Calculated formation energy and volume per atom for a set of crystals with the spinel structure that contain selenium

This table gives calculated values of the formation energy and volume per atom for 19 crystals with the spinel structure that contain selenium. The calculations used PET-OMat-S and were carried out in UPET 0.3.1. The mean atomic mass given in the table is not a result of the calculations. It follows directly from the chemical formula.

| crystal | formation energy (eV/atom) | mean atomic mass (u) | volume per atom (Å³) |
|---|---|---|---|
| Mn2ZnSe4 | -0.51 | 70 | 21.831 |
| Sc2ZnSe4 | -1.40 | 67 | 24.307 |
| Y2MgSe4 | -1.72 | 74 | 28.488 |
| Al2CdSe4 | -0.76 | 69 | 23.557 |
| ZnFe2Se4 | -0.29 | 70 | 19.154 |
| Y2ZnSe4 | -1.52 | 80 | 27.400 |
| Lu2CdSe4 | -1.49 | 111 | 28.172 |
| MgSc2Se4 | -1.57 | 61 | 25.359 |
| MgCr2Se4 | -0.74 | 63 | 22.249 |
| Lu2MgSe4 | -1.68 | 99 | 27.302 |
| Sc2FeSe4 | -1.19 | 66 | 23.975 |
| MgIn2Se4 | -0.71 | 81 | 26.867 |
| ZnAl2Se4 | -0.80 | 62 | 21.834 |
| Sc2CdSe4 | -1.39 | 74 | 26.166 |
| Sc2NiSe4 | -1.16 | 66 | 23.247 |
| Cr2CdSe4 | -0.57 | 76 | 22.903 |
| Cr2CuSe4 | -0.48 | 69 | 20.047 |
| ZnCr2Se4 | -0.60 | 69 | 21.227 |
| Sc2MnSe4 | -1.34 | 66 | 24.753 |

The table shows a tendency for the formation energy to decrease as the volume per atom increases, such that crystals with a larger volume per atom mostly have a lower formation energy. MgIn2Se4 and Sc2FeSe4 do not follow the tendency. The volume per atom is 26.867 Å³ for MgIn2Se4 and 23.975 Å³ for Sc2FeSe4, so larger for MgIn2Se4, while the formation energy of MgIn2Se4 (-0.71 eV/atom) is higher than that of Sc2FeSe4 (-1.19 eV/atom). Although the volume per atom of Sc2NiSe4 (23.247 Å³) is close to that of Cr2CdSe4 (22.903 Å³), the two crystals differ markedly in formation energy: -1.16 eV/atom against -0.57 eV/atom. Taken as a group, the 4 crystals that contain chromium reach a mean volume per atom of 21.607 Å³. The mean for the rest of the table is 24.827 Å³.